For 14 crystals of three elements we calculated the shear modulus, Fermi velocity and band gap with PBEsol, using GPAW, and the results are collected in the following table.

| crystal | structure | shear modulus (GPa) | mean Fermi velocity (×10⁵ m/s) | band gap (eV) |
|---|---|---|---|---|
| TaCuIr2 | P4/mmm | 130.3 | 5.55 | 0.0 |
| AlGaRu2 | Heusler | 109.7 | 5.07 | 0.0 |
| AlCoCu | Pmmm | 68.5 | 4.67 | 0.0 |
| ScCuSn | half-Heusler | 58.8 | 3.92 | 0.0 |
| AlGaCo | half-Heusler | 48.1 | 5.62 | 0.0 |
| Li2TiAl | Heusler | 48.0 | 3.34 | 0.0 |
| CrPtSb2 | P-3m1 | 38.6 | 5.15 | 0.0 |
| CuPtSb2 | P-3m1 | 33.3 | 7.71 | 0.0 |
| CuPdSb2 | P-3m1 | 31.6 | 7.72 | 0.0 |
| Li2AlAg | F-43m | 30.7 | 9.99 | 0.0 |
| In2AsP | P-4m2 | 29.5 | 9.50 | 0.0 |
| NiCuSi | half-Heusler | 19.9 | 8.15 | 0.0 |
| Na2GaIn | F-43m | 13.9 | 7.61 | 0.0 |
| LuCdSn | half-Heusler | 9.5 | 6.30 | 0.0 |

The shear modulus spans from 9.5 GPa for LuCdSn to 130.3 GPa for TaCuIr2. As a rule of thumb for this table, the Fermi velocity is lower in crystals whose shear modulus is higher. The tendency does not hold everywhere. Compare TaCuIr2 and Li2TiAl: the shear modulus is 130.3 GPa for TaCuIr2 and 48.0 GPa for Li2TiAl, while the Fermi velocity is 5.55 ×10⁵ m/s for TaCuIr2 and 3.34 ×10⁵ m/s for Li2TiAl, so the Fermi velocity of TaCuIr2 is higher.